# Results for point defects in crystals that contain titanium: distance to the site's neighbours and density of states near the Fermi level

This table gives the distance to the site's neighbours and density of states near the Fermi level of 7 point defects in crystals that contain titanium. All values were calculated with r2SCAN using VASP.

```
crystal   crystal structure                      defect  mean distance to neighbours (Å)  DOS within 0.4 eV of the Fermi level (states/eV per atom)
TiRu5W4              P4/mmm                    12.5% Ta                             2.80                                                      0.837
TiAl                 P4/mmm                     12.5% B                             2.74                                                      0.730
TiPd2                I4/mmm  Ni-doped, cell of 27 atoms                             2.87                                                      0.611
TiMo3CN3               P3m1                       25% F                             2.45                                                      0.452
Zr2TiN3                P2/m                    12.5% Nb                             2.24                                                      0.387
Ti3GeC2            P6_3/mmc                    5.56% Zr                             2.22                                                      0.299
Ti2CN                  R-3m                      25% Pb                             2.68                                                      0.123
```

There is a general tendency for the distance to the site's neighbours to be larger when the density of states near the Fermi level is higher. The tendency does not hold for Zr2TiN3 with 12.5% Nb and Ti2CN with 25% Pb. The density of states near the Fermi level of Zr2TiN3 with 12.5% Nb is higher (0.387 states/eV per atom, against 0.123 states/eV per atom for Ti2CN with 25% Pb). Its distance to the site's neighbours is smaller (2.24 Å, against 2.68 Å). Of the crystals in the table, Ni-doped TiPd2 has the largest distance to the site's neighbours (2.87 Å) and Ti3GeC2 with 5.56% Zr the smallest (2.22 Å).